**Crystals of space group Immm: density and volume per atom**

Each of the 10 crystals of space group Immm in the table was calculated with PBEsol in the unnamed code, and the rows give the resulting density and volume per atom.

| crystal | density (g/cm³) | volume per atom (Å³) |
|---|---|---|
| AlSb | 5.519 | 22.376 |
| Ga8Pb3 | 8.127 | 21.906 |
| Ca3MgC8 | 2.111 | 15.770 |
| OsP2 | 9.352 | 14.925 |
| Sr2PdO3 | 6.193 | 14.733 |
| HfPb3O8 | 9.363 | 13.717 |
| CoNi2Si6 | 5.003 | 12.716 |
| Hf3WO8 | 9.635 | 12.169 |
| W3SnO8 | 9.633 | 11.467 |
| NiCu2 | 9.407 | 10.931 |

The highest density in this set belongs to Hf3WO8 (9.635 g/cm³) and the lowest to Ca3MgC8 (2.111 g/cm³). Crystals with a larger volume per atom tend to have a lower density.

The tendency does not hold for Ga8Pb3 compared with CoNi2Si6. With 21.906 Å³ its volume per atom is larger than the 12.716 Å³ of CoNi2Si6, while its density of 8.127 g/cm³ is higher than 5.003 g/cm³. Although Ga8Pb3 has the larger volume per atom, it is the denser of the two because its atoms are heavier on average: 107 u against 38 u for CoNi2Si6. Another case of this kind involves AlSb and Ca3MgC8. Although AlSb has the larger volume per atom of the two, 22.376 Å³ compared with 15.770 Å³, its density of 5.519 g/cm³ is higher than the value of 2.111 g/cm³ found for Ca3MgC8. Comparing AlSb with Ca3MgC8, the volume per atom is larger for AlSb, but the mean atomic mass is larger as well, 74 u against 20 u. This is why AlSb is the denser crystal. OsP2 and Sr2PdO3 sit almost level in volume per atom (14.925 Å³ and 14.733 Å³), while their density values, 9.352 g/cm³ and 6.193 g/cm³, are well apart.